### Computed mean nearest-neighbour distance and density of states near the Fermi level for crystals of space group P6/mmm

Listed below are 10 crystals of space group P6/mmm with their mean nearest-neighbour distance and density of states near the Fermi level, each worked out in VASP 6.6.1 with MS2.

| crystal | mean nearest-neighbour distance (Å) | DOS within 0.2 eV of the Fermi level (states/eV per atom) |
|---|---|---|
| YHg2 | 2.9567 | 0.59 |
| WB2 | 1.9541 | 0.48 |
| LaHg2 | 3.0502 | 0.71 |
| CaHg2 | 3.0066 | 0.48 |
| ThCo2H2 | 1.9419 | 0.65 |
| NbGa2 | 2.6301 | 0.52 |
| MgB2 | 2.0084 | 0.22 |
| YGa2 | 2.6553 | 0.40 |
| ThPd2H2 | 1.9666 | 0.43 |
| YSi2 | 2.5729 | 0.57 |

For these crystals, the density of states near the Fermi level and the mean nearest-neighbour distance appear to vary independently of each other. Of all the crystals in the table, LaHg2 has the largest mean nearest-neighbour distance at 3.0502 Å, while ThCo2H2 has the smallest mean nearest-neighbour distance at 1.9419 Å.